## Formation energy and density of states near the Fermi level of crystals of space group P6_3mc

This table reports calculated formation energy and density of states near the Fermi level for 10 crystals of space group P6_3mc. The calculations were made with PBE in GPAW. The mean atomic mass in the table is not a result of the calculations but follows from the chemical formula.

```
crystal  formation energy (eV/atom)  mean atomic mass (u)  DOS within 0.2 eV of the Fermi level (states/eV per atom)
NbTlGe2                        0.28                 110.6                                                      0.482
NbTlSi2                        0.26                  88.4                                                      0.602
NbTlSn2                        0.26                 133.7                                                      0.566
RuBC                           0.25                  41.3                                                      0.584
ReBC                           0.18                  69.7                                                      0.247
TaC                           -0.10                  96.5                                                      0.365
TaCrAlC                       -0.33                  68.0                                                      0.577
NbCrAlC                       -0.35                  46.0                                                      0.566
TiCrAlC                       -0.48                  34.7                                                      0.579
TiTaAlC                       -0.69                  67.0                                                      0.340
```

Crystals with a higher mean atomic mass mostly have a higher formation energy as well. Compared with RuBC, TaCrAlC has a higher mean atomic mass, 68.0 u against 41.3 u. Its formation energy, however, is lower: -0.33 eV/atom for TaCrAlC and 0.25 eV/atom for RuBC.

The series NbTlSi2 0.26 eV/atom, NbTlGe2 0.28 eV/atom, NbTlSn2 0.26 eV/atom differs in one element only, taken from successive rows of one group. The formation energy rises at some steps and falls at others. Crystals that contain aluminium, of which there are 4, average -0.46 eV/atom in formation energy, while the others average 0.19 eV/atom. At 0.28 eV/atom, the formation energy of NbTlGe2 is the highest in the set. The lowest formation energy belongs to TiTaAlC, with -0.69 eV/atom. Calculations of this kind do not show whether all of these crystals can be made, and some of them exist only on paper.